# Minimum direct gap, minimum optical phonon frequency and refractive index of crystals that contain nitrogen

This brief collects calculated values of minimum direct gap, minimum optical phonon frequency and refractive index for 9 crystals that contain nitrogen. All calculations were done with r2SCAN in the unnamed code.

```
crystal,structure,minimum direct gap (eV),min. optical phonon at Γ (cm⁻¹),long-wavelength refractive index
CuPN2,I-42d,2.38,116,2.46
YScIn2N4,R-3m,2.38,87,2.84
AlIn2B3N6,P31m,2.44,-204,2.43
ZnCd2C3N6,C2/m,2.85,85,2.07
ZnBeGe2N4,I-4,2.91,202,2.30
Sc3Al5N8,Pm,3.98,139,2.25
Ca2SiGeN4,I-4,4.31,147,2.22
NaPN2,I-42d,5.45,150,1.94
H4NF,P6_3mc,6.81,55,1.32
```

On the whole, the refractive index and the minimum direct gap move in opposite directions: a higher refractive index mostly goes with a smaller minimum direct gap. The trend does not hold for Sc3Al5N8 and ZnCd2C3N6. Although Sc3Al5N8 has a higher refractive index (2.25 versus 2.07), its minimum direct gap is larger, at 3.98 eV compared with 2.85 eV. The phonon frequencies below follow the usual convention, in which an imaginary frequency is written as a negative number. Any such value means the structure is not stable in this form.